**Computed density, Debye temperature and lattice parameter a for crystals of space group F-43m that contain oxygen**

We calculated the density, Debye temperature and lattice parameter a of 9 crystals of space group F-43m that contain oxygen. The calculations used PET-OMat-S and were run in UPET 0.3.1.

```
crystal,density (g/cm³),elastic Debye temperature (K),a (Å)
SrNiWPbO6,8.12,397.05,8.03
KNbCdWO6,6.61,451.99,8.07
FeNi4GeO8,5.63,505.65,8.34
Ni4SiGeO8,5.55,620.82,8.22
Cr4CdCoO8,5.24,539.32,8.63
MgCr4CoO8,4.56,629.81,8.49
MgTi4CoO8,4.30,558.59,8.53
Na4WMoO8,4.21,357.01,9.24
GeSnO4,2.82,286.66,8.45
```

The density and the lattice parameter a tend to move in opposite directions. A higher density usually comes with a smaller lattice parameter a. An exception to the trend: Cr4CdCoO8 has a higher density than GeSnO4 (5.24 g/cm³ against 2.82 g/cm³), but a larger lattice parameter a (8.63 Å against 8.45 Å).